This page gathers elastic constant C11 and Young's modulus for 9 crystals of space group P3m1. None of these numbers are measured. They come from PBEsol calculations run in Quantum ESPRESSO.

\begin{tabular}{lrr}
\hline
crystal & C11 (GPa) & Young's modulus (GPa) \\
\hline
Al3As2P & 140 & 105.84 \\
Mg2HgS3 & 88 & 45.82 \\
In2AsP & 102 & 73.47 \\
Cd4TeS3 & 76 & 42.05 \\
BaAlSiH & 136 & 98.59 \\
MgHgSe2 & 70 & 37.25 \\
ScGaN2 & 259 & 155.54 \\
AlBPN & 369 & 282.15 \\
CsRbSnF6 & 43 & 27.78 \\
\hline
\end{tabular}

There is no exception here: the crystals stand in the same order whether you sort by Young's modulus or by elastic constant C11. AlBPN comes out on top in elastic constant C11, at 369 GPa, while CsRbSnF6 sits at the bottom with 43 GPa.